In the following table you will find 14 crystals of space group R-3m together with their mean nearest-neighbour distance and density. All of these numbers were calculated with r2SCAN+D3(BJ)-ATM in the unnamed plane-wave code.

| crystal | mean nearest-neighbour distance (Å) | density (g/cm³) |
|---|---|---|
| Na3AuI4 | 3.13 | 5.121 |
| Ge3Sn3As8 | 2.56 | 5.754 |
| NaNdS2 | 2.85 | 4.038 |
| Ta5W2C7 | 2.20 | 14.839 |
| Ba3Ta2O8 | 2.03 | 6.654 |
| ScAlN2 | 2.11 | 4.258 |
| BP | 1.86 | 2.988 |
| Ge3Sn3N8 | 1.97 | 7.110 |
| Li5NCl2 | 2.17 | 1.880 |
| LiGaO2 | 2.03 | 5.180 |
| Ta2Mo2O11 | 1.80 | 5.230 |
| Zr4C3O | 2.29 | 6.747 |
| Ti8C5 | 2.11 | 4.625 |
| AlGaAg2O4 | 1.99 | 6.851 |

The density ranges from 1.880 g/cm³ for Li5NCl2 to 14.839 g/cm³ for Ta5W2C7. There is no clear tendency linking the densities and the mean nearest-neighbour distances of these crystals. The 3 crystals that contain tantalum have a mean density of 8.908 g/cm³, the others one of 4.959 g/cm³.